In this round I calculated mean nearest-neighbour distance and density for 9 crystals of three elements using VASP with r2SCAN, and I list the values here.

```
crystal,structure,mean nearest-neighbour distance (Å),density (g/cm³)
Hf7CN6,R-3m,2.2560,13.73
Ta3Al2C5,C2/m,2.1690,10.29
WPbO4,Pnna,1.9093,8.94
MgCd4O5,R-3m,2.2954,7.42
MgHgO2,P3m1,2.0251,7.39
CdSnSb2,P-4m2,2.8177,5.64
HfTi7Si8,Fmmm,2.6234,5.16
ZrSO,half-Heusler,2.4931,4.85
KCaBi,P4/nmm,3.3440,3.90
```

On the whole, a smaller mean nearest-neighbour distance is mostly found in the crystals whose density is higher. The trend does not hold for Hf7CN6 and WPbO4. Although the density of Hf7CN6 is higher (13.73 g/cm³ compared with 8.94 g/cm³), its mean nearest-neighbour distance of 2.2560 Å is larger than the 1.9093 Å of WPbO4. Of the crystals in the table, KCaBi has the largest mean nearest-neighbour distance (3.3440 Å) and WPbO4 the smallest mean nearest-neighbour distance (1.9093 Å).